# A comparison of work function, net spin moment per atom and density of states near the Fermi level across films that contain manganese

This table summarises the work function, net spin moment per atom and density of states near the Fermi level of 9 films that contain manganese. The values are not measured but were calculated with RPBE in SIESTA 5.4.2. The crystal structures had been relaxed beforehand with PBEsol.

```
crystal        crystal structure    film  work function (eV)  net moment per atom (μB)  DOS within 0.2 eV of the Fermi level (states/eV per atom)
MnNi2Sn(110)             Heusler   8.4 Å                4.02                      1.09                                                      0.613
MnInNi2(110)             Heusler   4.2 Å                4.07                      1.14                                                      0.663
MnFePdSi(110)              F-43m   4.1 Å                4.06                      1.44                                                      0.797
Mn2CdSi(110)              P4/mmm   5.8 Å                3.92                      1.41                                                      0.832
Mn2Sb(100)                P4/nmm   3.9 Å                3.88                      2.35                                                      0.911
Mn2FeSn(100)                Ama2   6.3 Å                4.02                      2.18                                                      0.928
Mn2Fe2Co(100)               C2/m  17.2 Å                3.50                      2.00                                                      1.165
Mn3Sn(0001)             P6_3/mmc   6.4 Å                4.05                      1.59                                                      1.171
Mn2Fe3(001)                 Fmmm   9.9 Å                4.47                      1.75                                                      1.337
```

A larger net spin moment per atom is, for the most part, accompanied by a higher density of states near the Fermi level. One departure concerns Mn2Sb(100) and Mn3Sn(0001). With a net spin moment per atom of 2.35 μB, Mn2Sb(100) exceeds Mn3Sn(0001) (1.59 μB), while its density of states near the Fermi level, at 0.911 states/eV per atom, is lower than that of Mn3Sn(0001), at 1.171 states/eV per atom. The comparison of Mn2FeSn(100) with Mn2Fe3(001) likewise departs from the trend. Here Mn2FeSn(100) exhibits the larger net spin moment per atom (2.18 μB versus 1.75 μB), yet its density of states near the Fermi level of 0.928 states/eV per atom is lower than the 1.337 states/eV per atom found for Mn2Fe3(001). Of the crystals listed, Mn2Sb(100) has the largest net spin moment per atom, at 2.35 μB, and MnNi2Sn(110) the smallest net spin moment per atom, at 1.09 μB.